Results for films with (11-20) faces that contain phosphorus: band gap, mean nearest-neighbour distance and electron affinity

The table below lists 17 films with (11-20) faces that contain phosphorus with their band gap, mean nearest-neighbour distance and electron affinity. All values were calculated with PBE in CP2K.

```
crystal           crystal structure                    film  band gap (eV)  mean nearest-neighbour distance (Å)  electron affinity (eV)
Cd4BiPCl2(11-20)                  –  9 Å, Bi at the surface           0.55                                2.593                    4.16
Cd4SbPCl2(11-20)                  –  9 Å, Sb at the surface           0.63                                2.582                    4.36
GaInSbP(11-20)                  R3m                   6.4 Å           0.23                                2.546                    4.62
Pb2PF(11-20)                   R-3m                   8.3 Å           0.41                                2.532                    3.59
Cd2PCl(11-20)                     –   9 Å, P at the surface           0.81                                2.524                    4.49
GaIn2As2P(11-20)               P3m1                   4.2 Å           1.66                                2.487                    3.69
ZnSnAsP(11-20)                  R3m                   8.3 Å           0.39                                2.481                    4.61
GaInAsP(11-20)                  R3m                   8.3 Å           1.17                                2.467                    3.87
AlGaSbP(11-20)                 P3m1                   6.1 Å           0.53                                2.442                    4.61
Ga2AsP(11-20)                   R3m                   5.9 Å           0.45                                2.403                    4.78
Li4PCl(11-20)                  R-3m                   6.3 Å           1.22                                2.401                    2.81
Al2GaAs2P(11-20)               P3m1                   4.0 Å           1.95                                2.371                    3.61
Al2AsP(11-20)                   R3m                   3.9 Å           2.18                                2.340                    3.86
In2PN(11-20)                   P3m1                   3.9 Å           1.51                                2.192                    3.88
InBP2(11-20)                    R3m                   7.3 Å           0.62                                2.097                    4.42
Al2PN(11-20)                   P3m1                   6.9 Å           1.54                                1.970                    3.92
AlBPN(11-20)                   P3m1                   7.9 Å           1.75                                1.718                    3.53
```

Looking at the electron affinity column, the values range from 2.81 eV for Li4PCl(11-20) up to 4.78 eV for Ga2AsP(11-20). The electron affinity and the band gap tend to move in opposite directions: where the electron affinity is larger, the band gap is usually smaller.

This does not hold for Cd2PCl(11-20) and Pb2PF(11-20). The electron affinity of Cd2PCl(11-20) is larger (4.49 eV against 3.59 eV), but its band gap of 0.81 eV is larger than the 0.41 eV of Pb2PF(11-20). The electron affinity is almost equal for GaInAsP(11-20) (3.87 eV) and Al2AsP(11-20) (3.86 eV). Their band gap differs clearly, with 1.17 eV against 2.18 eV. The mean electron affinity is 4.53 eV for the 3 crystals that contain antimony and 3.94 eV for all others.